We computed the band gap and volume per atom of 8 crystals of space group Imm2 with LDA in SIESTA 5.4.2. The values are listed below. The mean atomic mass in the table is not a result of the calculations. It follows directly from the chemical formula.

| crystal | band gap (eV) | volume per atom (Å³) | mean atomic mass (u) |
|---|---|---|---|
| AlGa2N3 | 2.8 | 10.8 | 34.7 |
| AlGa2P3 | 1.5 | 20.0 | 43.2 |
| AlGa2As3 | 1.0 | 22.5 | 65.2 |
| AlIn2N3 | 0.8 | 13.4 | 49.8 |
| Cd4HgS5 | 0.8 | 23.8 | 81.1 |
| Nb2WMoSe8 | 0.0 | 20.5 | 91.4 |
| Hg5Te4Se | 0.0 | 32.4 | 159.2 |
| Ga2In3AsN4 | 0.0 | 15.5 | 61.5 |

The series AlGa2N3 2.8 eV, AlGa2P3 1.5 eV, AlGa2As3 1.0 eV differs in a single element, taken from successive rows of one group, and the band gap drops steadily along it. Looking down the table, one sees that the band gap mostly runs opposite to the mean atomic mass: crystals with a higher mean atomic mass usually have a smaller band gap. Cd4HgS5 is an exception to this trend: its mean atomic mass is higher than that of Ga2In3AsN4 (81.1 u against 61.5 u), yet its band gap is larger (0.8 eV against 0.0 eV). The 4 crystals that contain aluminium have a mean band gap of 1.5 eV, compared with 0.2 eV for the remaining crystals.

Volumes calculated with LDA are usually a little smaller than measured volumes. The densities are correspondingly slightly too high.